Volume per atom and density of crystals of space group Imm2

The following table contains calculated volume per atom and density for 10 crystals of space group Imm2. All calculations used PBE and were run in VASP.

| crystal | volume per atom (Å³) | density (g/cm³) |
|---|---|---|
| MgCd4Te5 | 35.88 | 5.147 |
| GaIn6As6P | 28.30 | 5.193 |
| Zn3Ge3P4I4 | 26.73 | 4.640 |
| HfWSbP | 18.90 | 11.315 |
| Nb3AsP2 | 16.54 | 6.953 |
| Ru3Os | 13.89 | 14.749 |
| LuScTa2O8 | 12.56 | 7.823 |
| Ta4NbWC2N4 | 11.64 | 12.846 |
| ScGaInN3 | 11.53 | 6.515 |
| TaWN2 | 10.64 | 15.319 |

Crystals with a larger volume per atom generally have a lower density, although the trend is not without exceptions. A comparison of HfWSbP and ScGaInN3 runs against this tendency. HfWSbP has the larger volume per atom of the two (18.90 Å³ against 11.53 Å³), while its density (11.315 g/cm³) is higher than that of ScGaInN3 (6.515 g/cm³). The higher density of HfWSbP relative to ScGaInN3, despite its larger volume per atom, follows from its greater mean atomic mass, 128.77 u compared with 45.25 u. Since density is mean atomic mass over volume per atom, the heavier atoms more than offset the extra volume. Although the volume per atom is nearly identical for Ta4NbWC2N4 (11.64 Å³) and ScGaInN3 (11.53 Å³), their densities differ markedly, at 12.846 g/cm³ and 6.515 g/cm³.